**Log entry: effective electron mass and lattice parameter a of crystals of space group R-3**

The table below lists effective electron mass and lattice parameter a for 9 crystals of space group R-3, all calculated with PBE in ABINIT.

```
crystal,electron mass (mₑ),a (Å)
MgSiO3,0.39,4.779
CaMgSi2O6,0.53,4.846
CaCdC2O6,0.86,5.022
CaMgGe2O6,0.41,5.072
Y2AlGaO6,0.56,5.395
LiBiO3,0.36,5.545
TaAg2SbO6,0.30,5.559
Li6TeO6,0.75,5.801
Cs2SnH6O6,0.44,7.422
```

The effective electron mass of CaCdC2O6 is largest in the table at 0.86 mₑ, while that of TaAg2SbO6 is smallest at 0.30 mₑ. In this table, effective electron mass and lattice parameter a don't show any clear relation.